For 9 point defects in crystals that contain indium, the outward shift of the neighbours, maximum shift of a host atom and maximum gap near the Fermi level were computed with PBEsol, using the unnamed plane-wave code. The results are given in the table.

| crystal | crystal structure | defect | mean outward shift of neighbours (Å) | max. shift of a host atom (Å) | max. gap near the Fermi level (eV) |
|---|---|---|---|---|---|
| Ti2InPt2Sb | I-42d | In-on-Ti antisite, cell of 24 atoms | 0.08 | 0.1 | 0.63 |
| GaIn6P7 | R3m | P vacancy (site 2 of 7), cell of 41 atoms | −0.32 | 0.4 | 0.27 |
| ScAlIn3N5 | R3m | N vacancy (site 1 of 5), cell of 29 atoms | 0.02 | 0.0 | 0.55 |
| ScInN2 | Pmn2_1 | In-on-Sc antisite, cell of 32 atoms | 0.07 | 0.1 | 1.37 |
| Al5In2As4P3 | R3m | P vacancy (next to 1 Al and 3 In), cell of 41 atoms | −0.33 | 0.4 | 0.30 |
| Sc4InN5 | R-3m | N vacancy (site 3 of 3), cell of 29 atoms | 0.09 | 0.1 | 0.82 |
| InBiSe3 | – | Se vacancy (next to 3 Bi and 3 In), sheet, cell of 34 atoms | −0.03 | 0.3 | 0.66 |
| In2O3 | Pbca | In vacancy (site 1 of 2), cell of 39 atoms | 0.17 | 0.3 | 0.77 |
| Ga3InCu4O8 | P2/m | In-on-Ga antisite (site 2 of 3), cell of 32 atoms | 0.13 | 0.1 | 0.68 |

Looking at the maximum gap near the Fermi level column, the largest value is 1.37 eV for the In-on-Sc antisite in ScInN2 and the smallest is 0.27 eV for the P vacancy in GaIn6P7. The outward shift of the neighbours and the maximum gap near the Fermi level tend to go together in this table: a larger outward shift of the neighbours usually comes with a larger maximum gap near the Fermi level.

Compare the In-on-Ga antisite in Ga3InCu4O8 with the In-on-Sc antisite in ScInN2. Although the In-on-Ga antisite in Ga3InCu4O8 has the larger outward shift of the neighbours (0.13 Å versus 0.07 Å), its maximum gap near the Fermi level of 0.68 eV is smaller than the 1.37 eV of the In-on-Sc antisite in ScInN2. Of the crystals in the table, 3 contain scandium. Their mean maximum gap near the Fermi level is 0.91 eV, while the others average 0.55 eV.